### Films with (010) faces, calculated electron affinity, band gap and surface energy

Entries: 10 films with (010) faces. For each, electron affinity, band gap and surface energy as calculated with PBE (unnamed code).

| crystal | crystal structure | film | electron affinity (eV) | band gap (eV) | surface energy (J/m²) |
|---|---|---|---|---|---|
| MgCd3O4(010) | Cm | 7.1 Å | 4.708 | 1.121 | 0.8 |
| TaVO5(010) | P2_1/m | 9.3 Å | 5.210 | 1.231 | 0.6 |
| YScInN3(010) | Imm2 | 4.7 Å | 2.486 | 1.353 | 0.8 |
| K2Au2GeSe4(010) | Fddd | 14.0 Å | 3.735 | 1.427 | 0.1 |
| Mg2ZnCdO4(010) | Cm | 8.4 Å | 4.022 | 1.631 | 1.0 |
| In5As2P3(010) | Cm | 4.3 Å | 3.571 | 1.708 | 0.4 |
| AlBN2(010) | Pmc2_1 | 20.1 Å | 3.104 | 2.115 | 2.7 |
| BiSeCl(010) | Pnma | 4.2 Å | 3.522 | 2.313 | 0.2 |
| SiGeO4(010) | P2_1/c | 10.9 Å | 5.550 | 2.755 | 0.8 |
| SiO2(010) | Pna2_1 | 17.8 Å | 4.261 | 3.790 | 1.9 |

SiGeO4(010) has the largest electron affinity in the table, 5.550 eV. YScInN3(010) has the smallest, 2.486 eV. The table gives no clear link between surface energy and electron affinity. Crystals that contain oxygen: 5, mean electron affinity 4.750 eV. All others: mean 3.284 eV.